Here we collect the minimum direct gap, mean nearest-neighbour distance and density of 7 crystals of two elements. The values come from calculations with PBE, run in VASP. The mean atomic mass is set by the formula of each crystal. The calculations do not affect it.

```
crystal	structure	mean atomic mass (u)	minimum direct gap (eV)	mean nearest-neighbour distance (Å)	density (g/cm³)
GaP	Pa-3	50.3	0.2	2.3407	4.4
PbSe	rock salt	143.1	0.4	3.1091	7.9
Al2Se3	C2/m	58.2	0.8	2.4393	4.2
HgF2	fluorite	79.5	0.9	2.4470	8.8
K2S3	Cmc2_1	34.9	1.4	2.5370	2.0
InS	Pnnm	73.4	1.7	2.5438	4.7
CO2	P6_322	14.7	5.7	1.3880	2.7
```

The mean nearest-neighbour distance and the mean atomic mass tend to rise together. A larger mean nearest-neighbour distance usually goes with a higher mean atomic mass. An exception is K2S3. Its mean nearest-neighbour distance of 2.5370 Å is larger than the 2.4393 Å of Al2Se3. Its mean atomic mass of 34.9 u is lower than the 58.2 u of Al2Se3. PbSe has the largest mean nearest-neighbour distance in the table, 3.1091 Å. CO2 has the smallest, 1.3880 Å.